**Computed longitudinal speed of sound, Poisson's ratio and Young's modulus for a set of crystals of space group Pm-3m**

For 15 crystals of space group Pm-3m, the longitudinal speed of sound, Poisson's ratio and Young's modulus were calculated with PBEsol in VASP 6.6.1, and the table gathers the results.

```
crystal   longitudinal speed of sound (km/s)  Poisson's ratio  Young's modulus (GPa)
CsNa3I4                                2.470             0.30                   16.2
Li4HI3                                 3.458             0.22                   38.5
Cd4Te3Se                               3.542             0.32                   63.5
CsNa3F4                                4.246             0.29                   44.3
Ge3PbSe4                               4.282             0.24                  102.3
Ca3SnSe4                               4.612             0.26                   78.8
Y3TlC                                  4.987             0.18                  159.7
Sc3GeSn                                5.212             0.25                  100.4
Li8Se3S                                5.308             0.19                   67.9
Fe3PdN                                 6.316             0.30                  256.2
YIn3N4                                 6.319             0.25                  260.6
Hf3VN4                                 6.480             0.24                  439.5
Zr3HfC4                                7.601             0.21                  424.6
HfTi3N4                                8.322             0.23                  471.0
Ca3MgO4                                8.351             0.22                  208.5
```

Across the table, longitudinal speeds of sound run from 2.470 km/s for CsNa3I4 to 8.351 km/s for Ca3MgO4. As a rule, though not without exceptions, the longitudinal speed of sound is higher where the Young's modulus is higher. One pair that goes against it is Ge3PbSe4 and Li8Se3S. Although Ge3PbSe4 has the higher Young's modulus, 102.3 GPa compared with 67.9 GPa, its longitudinal speed of sound of 4.282 km/s is lower than the 5.308 km/s of Li8Se3S. A mean longitudinal speed of sound of 7.468 km/s for the 3 crystals that contain hafnium stands against 4.925 km/s for all the others.